A look at surface energy and band gap in films that contain zinc

Calculations with r2SCAN, run in VASP, supplied the surface energy and band gap of the 10 films that contain zinc collected in the table below.

| crystal | crystal structure | film | surface energy (J/m²) | band gap (eV) |
|---|---|---|---|---|
| MgZn2Te3(100) | Imm2 | 4.4 Å | 0.3 | 3.1 |
| MgZn4SeS4(11-20) | R3m | 7.7 Å | 0.5 | 3.0 |
| ZnSe(10-10) | wurtzite | 3.5 Å | 0.3 | 2.8 |
| ZnCdSeS(11-20) | R3m | 10.0 Å | 0.3 | 2.0 |
| CaZnO2(11-20) | R-3m | 8.0 Å | 1.4 | 1.8 |
| ZnO(10-10) | wurtzite | 5.6 Å | 1.0 | 1.7 |
| Zn2CdO3(110) | I4/mmm | 4.5 Å | 0.7 | 0.9 |
| ZnCuAgPt(110) | Pmm2 | 8.9 Å | 1.2 | 0.0 |
| Zn2Al7(10-10) | P-31m | 12.7 Å | 1.0 | 0.0 |
| LaMg2Zn2(100) | I4/mmm | 6.5 Å | 1.0 | 0.0 |

Taken as a group, the 3 crystals that contain selenium reach an average surface energy of 0.4 J/m², whereas the rest average 0.9 J/m². There is a general trend linking the two properties. Crystals whose surface energy is higher mostly have a band gap that is smaller. The comparison between CaZnO2(11-20) and Zn2Al7(10-10) breaks the pattern. The surface energy is 1.4 J/m² for CaZnO2(11-20) and 1.0 J/m² for Zn2Al7(10-10), but the band gap of CaZnO2(11-20), 1.8 eV, is larger than the 0.0 eV found for Zn2Al7(10-10).